**Computed maximum atomic spin moment, outward shift of the neighbours and maximum shift of a host atom of point defects in crystals that contain thorium**

This table lists maximum atomic spin moment, outward shift of the neighbours and maximum shift of a host atom for 8 point defects in crystals that contain thorium. All values were calculated with PBEsol in the unnamed code.

```
crystal,crystal structure,defect,max. spin moment of an atom (μB),mean outward shift of neighbours (Å),max. shift of a host atom (Å)
ThCr4Al8,I4/mmm,"Th-on-Al antisite (12-fold site), cell of 26 atoms",0.0,0.082,0.24
Th2CeO6,Immm,"Th vacancy, cell of 35 atoms",0.4,0.155,0.16
Th2Ni17,P6_3/mmc,"Th vacancy (18-fold site), cell of 37 atoms",0.5,-0.012,0.03
ThNa2F6,P-62m,"Th-on-Na antisite, cell of 27 atoms",0.5,0.198,0.72
ThFe2SiC,Cmcm,"Th vacancy, cell of 29 atoms",0.5,0.025,0.23
ThO2,Pnma,"Th vacancy, cell of 23 atoms",0.7,0.193,0.45
Th2Co17,R-3m,"Co vacancy (site 4 of 4), cell of 37 atoms",1.6,-0.011,0.11
ThFe2Si2,I4/mmm,"Fe-on-Th antisite, cell of 25 atoms",2.9,-0.019,0.05
```

The outward shift of the neighbours ranges from -0.019 Å for the Fe-on-Th antisite in ThFe2Si2 to 0.198 Å for the Th-on-Na antisite in ThNa2F6. A larger maximum shift of a host atom tends to go with a larger outward shift of the neighbours. Compare the Th-on-Al antisite in ThCr4Al8 with the Th vacancy in Th2CeO6. The maximum shift of a host atom of the Th-on-Al antisite in ThCr4Al8, 0.24 Å, is larger than the 0.16 Å of the Th vacancy in Th2CeO6. The outward shift of the neighbours of the Th-on-Al antisite in ThCr4Al8, 0.082 Å, is smaller than the 0.155 Å of the Th vacancy in Th2CeO6. This goes against the tendency.